## Table of lattice parameter a and band gap: crystals of space group P1 that contain oxygen

For 7 crystals of space group P1 that contain oxygen, lattice parameter a and band gap were calculated with PBE, using CP2K. The table gives the results. No calculation went into the mean atomic mass. It is taken from the formula.

\begin{tabular}{lrrr}
\hline
crystal & a (Å) & mean atomic mass (u) & band gap (eV) \\
\hline
Ge2SnS4O2 & 5.72 & 47.1 & 1.31 \\
Zr2HfTiO8 & 5.11 & 44.7 & 3.10 \\
ZrHf2SnO8 & 5.13 & 57.9 & 3.38 \\
TiSi2GeN4O2 & 5.09 & 26.5 & 2.49 \\
ZrTiSi2O8 & 5.68 & 26.9 & 4.07 \\
SiGeSn2O8 & 5.09 & 38.8 & 2.56 \\
SiGeSO3 & 4.96 & 30.1 & 3.25 \\
\hline
\end{tabular}

The band gap ranges from 1.31 eV for Ge2SnS4O2 to 4.07 eV for ZrTiSi2O8. Sorting by mean atomic mass does not bring out any clear order in band gap.